Below are maximum shift of a host atom, maximum gap near the Fermi level and outward shift of the neighbours of 8 point defects in crystals that contain indium, all computed with PBEsol using GPAW.

```json
[
  {"crystal": "Sc2AlInO6", "crystal structure": "R3", "defect": "In vacancy, cell of 39 atoms", "max. shift of a host atom (Å)": 0.37, "max. gap near the Fermi level (eV)": 3.553, "mean outward shift of neighbours (Å)": 0.2},
  {"crystal": "ScZnInO4", "crystal structure": "R3m", "defect": "Sc-on-Zn antisite, cell of 28 atoms", "max. shift of a host atom (Å)": 0.22, "max. gap near the Fermi level (eV)": 2.076, "mean outward shift of neighbours (Å)": 0.0},
  {"crystal": "InAlN2", "crystal structure": "R-3m", "defect": "Al-on-In antisite, cell of 28 atoms", "max. shift of a host atom (Å)": 0.13, "max. gap near the Fermi level (eV)": 2.064, "mean outward shift of neighbours (Å)": -0.1},
  {"crystal": "InN", "crystal structure": "zinc blende", "defect": "N vacancy, cell of 31 atoms", "max. shift of a host atom (Å)": 0.05, "max. gap near the Fermi level (eV)": 0.938, "mean outward shift of neighbours (Å)": 0.0},
  {"crystal": "AlGaIn2S6", "crystal structure": "R3", "defect": "Al-on-In antisite (site 2 of 2), cell of 30 atoms", "max. shift of a host atom (Å)": 0.16, "max. gap near the Fermi level (eV)": 0.925, "mean outward shift of neighbours (Å)": -0.1},
  {"crystal": "AlGaInAs3", "crystal structure": "Imm2", "defect": "As vacancy (next to 2 Al and 2 Ga), cell of 29 atoms", "max. shift of a host atom (Å)": 0.58, "max. gap near the Fermi level (eV)": 0.703, "mean outward shift of neighbours (Å)": -0.2},
  {"crystal": "GaInAs2", "crystal structure": "P-4m2", "defect": "As vacancy, cell of 31 atoms", "max. shift of a host atom (Å)": 0.57, "max. gap near the Fermi level (eV)": 0.479, "mean outward shift of neighbours (Å)": -0.2},
  {"crystal": "In2AsP", "crystal structure": "P3m1", "defect": "As vacancy, cell of 35 atoms", "max. shift of a host atom (Å)": 0.47, "max. gap near the Fermi level (eV)": 0.265, "mean outward shift of neighbours (Å)": -0.2}
]
```

The largest maximum gap near the Fermi level belongs to the In vacancy in Sc2AlInO6 (3.553 eV), the smallest to the As vacancy in In2AsP (0.265 eV). Where the outward shift of the neighbours is larger, the maximum gap near the Fermi level is usually larger too. Compared with the Al-on-In antisite in InAlN2, the N vacancy in InN has a larger outward shift of the neighbours (0.0 Å, -0.1 Å) and still a smaller maximum gap near the Fermi level (0.938 eV, 2.064 eV). Crystals that contain arsenic (3 in all) average 0.482 eV in maximum gap near the Fermi level, against 1.911 eV for the remaining ones.